Crystals with the wurtzite structure and their calculated lattice parameter a and minimum direct gap

The following table reports calculated values of the lattice parameter a and minimum direct gap for 9 crystals with the wurtzite structure, obtained at the PBEsol level in the unnamed code.

| crystal | a (Å) | minimum direct gap (eV) |
|---|---|---|
| CdS | 4.1239 | 1.09 |
| GaN | 3.1826 | 1.88 |
| ZnSe | 3.9764 | 1.28 |
| ZnTe | 4.2782 | 1.27 |
| AlAs | 4.0039 | 1.72 |
| ZnS | 3.7821 | 2.15 |
| GaP | 3.8329 | 1.29 |
| AlN | 3.1138 | 4.09 |
| CdSe | 4.3018 | 0.54 |

On the whole, the lattice parameter a and the minimum direct gap move in opposite directions: where the lattice parameter a is larger, the minimum direct gap is usually smaller. One pair that goes against it is ZnTe and CdS. Although ZnTe has the larger lattice parameter a, 4.2782 Å compared with 4.1239 Å, its minimum direct gap of 1.27 eV is larger than the 1.09 eV of CdS. The minimum direct gap spans the range from 0.54 eV for CdSe to 4.09 eV for AlN. The minimum direct gap drops at each step through ZnS 2.15 eV, ZnSe 1.28 eV, ZnTe 1.27 eV, a series in which only one element moves down its group.